For 9 crystals of space group P4/mmm, the volume per atom and formation energy were computed at the optB86b-vdW level with VASP 6.6.1. The values are given in the table.

| crystal | volume per atom (Å³) | formation energy (eV/atom) |
|---|---|---|
| LiZnCu2 | 12.421 | -0.1025 |
| NiW | 13.129 | 0.0587 |
| NiPd2Sn | 15.021 | -0.3923 |
| NiPt2Sn | 15.296 | -0.3773 |
| TaMo3 | 16.058 | -0.1179 |
| NbMo3 | 16.087 | -0.0754 |
| LiCdAu6 | 17.202 | -0.2395 |
| Al7In | 17.745 | 0.0765 |
| RbWP2F | 19.974 | -0.6068 |

The volume per atom ranged from 12.421 Å³ for LiZnCu2 to 19.974 Å³ for RbWP2F. The values gave no indication of a clear link between the formation energy and the volume per atom.